The table covers 20 nickel-doped crystals. Its columns give the substitution energy and density of states near the Fermi level, as calculated with r2SCAN in the unnamed code.

```
crystal    crystal structure                                                               defect  substitution energy (eV)  DOS within 0.4 eV of the Fermi level (states/eV per atom)
V2N3                   P-3m1                                           Ni-doped, cell of 35 atoms                     3.356                                                       0.43
W2MoSi6                 C2/m                                           Ni-doped, cell of 45 atoms                     1.612                                                       0.26
Ru2B3               P6_3/mmc                                           Ni-doped, cell of 40 atoms                     1.544                                                       0.22
In7Pd3                 Im-3m                                           Ni-doped, cell of 40 atoms                     0.988                                                       0.22
AlPd                   P2_13                                           Ni-doped, cell of 32 atoms                     0.775                                                       0.27
Al4RhRu3               Im-3m                                           Ni-doped, cell of 32 atoms                     0.757                                                       0.62
AlPt3                 I4/mcm                                           Ni-doped, cell of 32 atoms                     0.466                                                       0.52
Pt2Si3              P6_3/mmc                                           Ni-doped, cell of 40 atoms                     0.459                                                       0.26
Rh                       fcc                                           Ni-doped, cell of 27 atoms                     0.356                                                       1.41
Pd2Si                  P-62m                                           Ni-doped, cell of 27 atoms                     0.310                                                       0.22
MgPd2Pt5              I4/mmm                                           Ni-doped, cell of 32 atoms                     0.303                                                       0.96
Ru                       fcc                                           Ni-doped, cell of 27 atoms                     0.200                                                       1.00
PdSe2                   Pa-3                                           Ni-doped, cell of 24 atoms                     0.178                                                       0.57
Mg2Sc6O                Fm-3m                                           Ni-doped, cell of 36 atoms                     0.064                                                       1.01
Hf4Co7Ge6              Im-3m                                           Ni-doped, cell of 34 atoms                     0.033                                                       0.51
GaFe3               P6_3/mmc                                           Ni-doped, cell of 24 atoms                    -0.268                                                       0.59
NbRu3                 P4/mmm  Ni-doped, −1.6% biaxial strain in the (001) plane, cell of 32 atoms                    -0.324                                                       1.00
CoSn2                 I4/mcm                                           Ni-doped, cell of 24 atoms                    -0.423                                                       0.47
Al5FeCu4              P4/mmm                                           Ni-doped, cell of 40 atoms                    -0.667                                                       0.27
AlCu                    C2/m                                           Ni-doped, cell of 30 atoms                    -0.872                                                       0.20
```

Knowing the substitution energy of a crystal in this table says little about its density of states near the Fermi level. The substitution energy of Ni-doped V2N3 is 3.356 eV. This is the highest value in the table. The substitution energy of Ni-doped AlCu is the lowest, at -0.872 eV.

All defects here are neutral, and their energies refer to atoms exchanged with the pure elements.